## Calculated mean nearest-neighbour distance, elastic constant C11 and minimum optical phonon frequency for crystals of space group P-3m1 that contain nitrogen

The mean nearest-neighbour distance, elastic constant C11 and minimum optical phonon frequency below were calculated for 16 crystals of space group P-3m1 that contain nitrogen with PET-OMat-S, using UPET.

```
crystal    mean nearest-neighbour distance (Å)  C11 (GPa)  min. optical phonon at Γ (cm⁻¹)
HfWN2                                     2.23        479                              114
Hf2CrN3                                   2.18        461                               98
Ti4NbCrN6                                 2.12        439                               85
HfTi2N3                                   2.17        434                              127
TiTaCrN3                                  2.11        415                               77
Zr2TaN3                                   2.25        411                              107
ZrCrN2                                    2.18        359                              152
ZrV2N3                                    2.13        345                              125
Zr2MoN3                                   2.24        337                              135
ZrMo5N6                                   2.16        321                             -207
Zr4Al2CN                                  2.46        232                               66
Zr8Al4CN3                                 2.46        232                               45
Ti4Sn2CN                                  2.33        216                               73
Zr4In2CN                                  2.50        211                               57
Cr4Sn2CN                                  2.21        186                               62
B2PN                                      1.93         11                             -610
```

On the whole, the elastic constant C11 is higher where the minimum optical phonon frequency is higher. Not all crystals follow this. Zr2MoN3 has a higher minimum optical phonon frequency than Ti4NbCrN6 (135 cm⁻¹ against 85 cm⁻¹) but a lower elastic constant C11 (337 GPa against 439 GPa). The elastic constant C11 ranges from 11 GPa for B2PN to 479 GPa for HfWN2. Mean elastic constant C11: 458 GPa for the 3 crystals that contain hafnium, 286 GPa for the others. In this table a negative frequency denotes an imaginary mode. Its presence means the structure is unstable as given.